Crystals that contain platinum: calculated formation energy, longitudinal speed of sound, Young's modulus and elastic constant C33

We report the formation energy, longitudinal speed of sound, Young's modulus and elastic constant C33 of 11 crystals that contain platinum. All values were obtained from PET-OMat-S calculations performed with UPET.

```
crystal              formation energy (eV/atom)  longitudinal speed of sound (km/s)  Young's modulus (GPa)  C33 (GPa)
AgPt (NiAs type)                         -0.054                                3.86                    144     245.66
FePdPt (P3m1)                            -0.134                                4.37                    187     294.35
V8Pt (I4/mmm)                            -0.198                                5.70                    153     260.38
V2NiPtSi2 (R3m)                          -0.396                                5.55                    152     263.07
PtSb (NiAs type)                         -0.416                                3.49                     67     173.22
AlCu3Pt4 (I4/mmm)                        -0.443                                4.28                    168     207.80
Li2Pt (P6/mmm)                           -0.554                                3.57                     80     227.84
Pt4SiGe (P4/mmm)                         -0.559                                4.16                    153     219.29
YCdPt (I4mm)                             -0.761                                3.48                     80     119.18
YMgPt (P-62m)                            -0.964                                3.89                     77     111.71
Al6PtRh4Ir (P4/mmm)                      -1.031                                5.33                    165     202.27
```

A higher formation energy is, for the most part, accompanied by a higher elastic constant C33. One departure from the trend concerns PtSb and Pt4SiGe: the formation energy of PtSb is higher (-0.416 eV/atom versus -0.559 eV/atom), yet its elastic constant C33 (173.22 GPa) is lower than that of Pt4SiGe (219.29 GPa). The highest formation energy in the table, -0.054 eV/atom, belongs to AgPt, and the lowest, -1.031 eV/atom, to Al6PtRh4Ir.